The table lists the elastic constant C11, band gap and mean nearest-neighbour distance of 18 crystals that contain tellurium. All values were calculated with PBEsol in VASP 6.6.1.

```
crystal        structure  C11 (GPa)  band gap (eV)  mean nearest-neighbour distance (Å)
SrPtTeO6            P312      218.4            2.2                               2.0283
Li3SbTe3S            R3m       10.1            0.3                               2.5142
MgZn2Te2Se         I-4m2       80.9            1.4                               2.5811
CaAgTeF           P4/nmm      102.0            1.3                               2.6233
Mg2TeSe            I-42d       52.0            2.3                               2.6322
Zn3CdTe4           P-43m       65.5            1.0                               2.6598
MgCd3Te2Se2         P3m1       63.5            0.5                               2.6895
MnTe         zinc blende       40.1            0.0                               2.7041
Cd5Te4Se             I-4       59.0            0.6                               2.7286
Mg2TeSe             R-3m      105.8            0.5                               2.8107
HgGeTeS           P4/mmm      118.8            0.0                               2.8326
HfWTe8              P422       91.2            0.0                               2.8362
Sc6GaTe2           P-62m      139.4            0.0                               2.8564
Cd3Te2Se           P-3m1       91.0            0.0                               2.9160
ZnPbTe2             R-3m       72.5            0.0                               2.9516
NaInTe2           I4/mcm       26.9            0.5                               2.9873
Tl3SbTe3             R3m       28.0            0.2                               3.0234
HgPb2Te3           P-3m1       59.1            0.0                               3.1269
```

Mean nearest-neighbour distance and elastic constant C11 show no clear relation in this table.